# Table of minimum optical phonon frequency, maximum zone-centre phonon frequency without LO shift and volume per atom for crystals of space group Cmmm that contain oxygen

Calculations with PET-OMAD-S in UPET gave the minimum optical phonon frequency, maximum zone-centre phonon frequency without LO shift and volume per atom of 20 crystals of space group Cmmm that contain oxygen. The table shows the results.

| crystal | min. optical phonon at Γ (cm⁻¹) | max. phonon at Γ, no LO shift (cm⁻¹) | volume per atom (Å³) |
|---|---|---|---|
| WMoO6 | −280.73 | 985.4 | 14.99 |
| CrW2O9 | −627.89 | 907.4 | 14.25 |
| Ta2O5 | 19.19 | 827.6 | 13.78 |
| Ta2MoO8 | −354.13 | 936.0 | 13.74 |
| CrWO6 | −597.69 | 993.0 | 13.74 |
| Cr2MoO9 | −525.78 | 828.2 | 13.28 |
| ZrHfO4 | 25.51 | 761.5 | 12.54 |
| MgZnO2 | 66.98 | 584.1 | 12.39 |
| Hf4C3O | 125.26 | 666.0 | 12.06 |
| SnSeO4 | −261.26 | 639.5 | 11.93 |
| ZrTiO4 | −175.64 | 771.9 | 11.50 |
| NbIrW2O8 | −64.06 | 851.6 | 11.16 |
| IrWO4 | 105.66 | 746.9 | 10.96 |
| RhIrO4 | 135.77 | 742.1 | 10.40 |
| HfSiO4 | 141.07 | 848.3 | 10.10 |
| SnSiO4 | 136.32 | 822.2 | 9.93 |
| VGaO4 | −353.14 | 790.8 | 9.82 |
| TaPO4 | 154.67 | 766.7 | 9.54 |
| MoSiO4 | 175.41 | 863.3 | 9.31 |
| Si3SnO8 | 170.48 | 888.0 | 8.87 |

In most cases, a higher minimum optical phonon frequency comes with a smaller volume per atom. Hf4C3O and VGaO4 break the pattern. The minimum optical phonon frequency is 125.26 cm⁻¹ for Hf4C3O and −353.14 cm⁻¹ for VGaO4. The volume per atom is 12.06 Å³ for Hf4C3O and 9.82 Å³ for VGaO4, so that of Hf4C3O is larger. In the table, a negative frequency stands for an imaginary one. An imaginary frequency means the structure is not stable in this form.